Table of surface energy and work function for films that contain aluminium

The following table gathers 7 films that contain aluminium, together with their surface energy and work function as calculated at the PBE level in GPAW.

```
crystal	crystal structure	film	surface energy (J/m²)	work function (eV)
Nb2AlC(11-20)	P6_3/mmc	6.2 Å	2.58	3.53
ZrAl3(100)	I4/mmm	4.0 Å	1.69	3.92
Al12W(001)	Im-3	7.6 Å	1.14	4.06
Al6Cu(100)	C2/m	4.4 Å	0.99	4.32
Al2Ru(110)	I4/mmm	8.9 Å	1.72	4.42
AlAg(10-10)	P-3m1	5.1 Å	0.64	4.42
AlGa4As5(100)	I-4	4.5 Å	0.84	4.83
```

On the whole, the work function falls as the surface energy rises: where the surface energy is higher, the work function is usually smaller. Not every pair follows the trend. Compare Al2Ru(110) and Al12W(001): the surface energy is 1.72 J/m² for Al2Ru(110) and 1.14 J/m² for Al12W(001), while the work function is 4.42 eV and 4.06 eV, so here the work function is larger for the crystal whose surface energy is higher. As for the surface energy, the two ends of the range are marked by Nb2AlC(11-20) with 2.58 J/m² and by AlAg(10-10) with 0.64 J/m².